For each of 14 point defects in crystals that contain oxygen, the following table gives the maximum gap near the Fermi level and distance to the site's neighbours as calculated with LDA in GPAW.

| crystal | crystal structure | defect | max. gap near the Fermi level (eV) | mean distance to neighbours (Å) |
|---|---|---|---|---|
| Si3SnO8 | C2/m | Al-doped, cell of 36 atoms | 3.7 | 1.891 |
| ZnO | zinc blende | 12.5% N | 0.6 | 1.893 |
| TaNbO5 | P2/m | 10% N | 1.3 | 1.908 |
| Ta2O5 | Cmmm | 10% N | 1.3 | 1.916 |
| KNbO3 | Pm | W-doped, +2.25% biaxial strain in the (001) plane, cell of 30 atoms | 1.5 | 1.941 |
| BaZrO3 | cubic perovskite | 14.3% Nb | 3.0 | 1.999 |
| ZrSO | P2_13 | N-doped, cell of 24 atoms | 2.2 | 2.033 |
| HfTi3O8 | C222 | Sc-doped, cell of 36 atoms | 2.3 | 2.055 |
| HfSiO4 | I4_1/amd | Zr-doped, cell of 36 atoms | 4.9 | 2.171 |
| MgZn2O3 | Cmc2_1 | La-doped, cell of 36 atoms | 1.7 | 2.254 |
| CsAlO2 | Fd-3m | Cl-doped, cell of 32 atoms | 4.2 | 2.314 |
| BaSrO2 | R-3m | Y-doped, cell of 28 atoms | 2.3 | 2.327 |
| Al2O3 | R-3c | 16.7% Br | 2.5 | 2.680 |
| Bi2SeO2 | I4/mmm | 20% Te | 0.3 | 3.520 |

Within this set, the distance to the site's neighbours does not follow the maximum gap near the Fermi level in any obvious way. Of all entries, Al-doped Si3SnO8 has the smallest distance to the site's neighbours at 1.891 Å, whereas Bi2SeO2 with 20% Te reaches 3.520 Å, the largest distance to the site's neighbours listed.